# Crystals of four elements: minimum direct gap and volume per atom

The table lists the minimum direct gap and volume per atom of 19 crystals of four elements. All values were calculated with PBE in CP2K.

\begin{tabular}{lrr}
\hline
crystal & minimum direct gap (eV) & volume per atom (Å³) \\
\hline
SnPb2SeS2 (Cm) & 0.343 & 27.890 \\
LiZrCuS3 (Cmcm) & 0.502 & 18.430 \\
AlCuMo2O8 (P2) & 0.625 & 10.637 \\
Ba2TiPbO6 (Amm2) & 1.001 & 15.562 \\
ScFe2BiO6 (R3) & 1.190 & 12.023 \\
ScGaAsN (P3m1) & 1.284 & 18.609 \\
NaTiCuN2 (P-4m2) & 1.396 & 14.264 \\
ScAlBi2O6 (P-6m2) & 1.508 & 14.252 \\
ZrGeSn2O8 (I-4) & 1.679 & 11.480 \\
ScZnInO4 (R3m) & 1.699 & 13.140 \\
TaVAl2O8 (P2) & 1.842 & 9.848 \\
Cs2AgSbBr6 (Fm-3m) & 1.869 & 37.120 \\
MgAlInO4 (R3m) & 2.561 & 11.701 \\
ZrHf2Pb3O9 (Amm2) & 2.766 & 14.668 \\
LiZnPS4 (I-4) & 2.893 & 21.937 \\
ScGaBi2O6 (R3) & 3.060 & 13.398 \\
Zr2AlTlO6 (Amm2) & 3.183 & 18.588 \\
YScAl2O6 (P-3m1) & 4.157 & 11.296 \\
La2YScO6 (P2\_1/c) & 4.475 & 14.582 \\
\hline
\end{tabular}

No clear trend links the minimum direct gap to the volume per atom here. Of all crystals listed, La2YScO6 has the largest minimum direct gap (4.475 eV). SnPb2SeS2 has the smallest minimum direct gap (0.343 eV). PBE usually gives volumes slightly larger than measured ones. The densities are therefore slightly too low.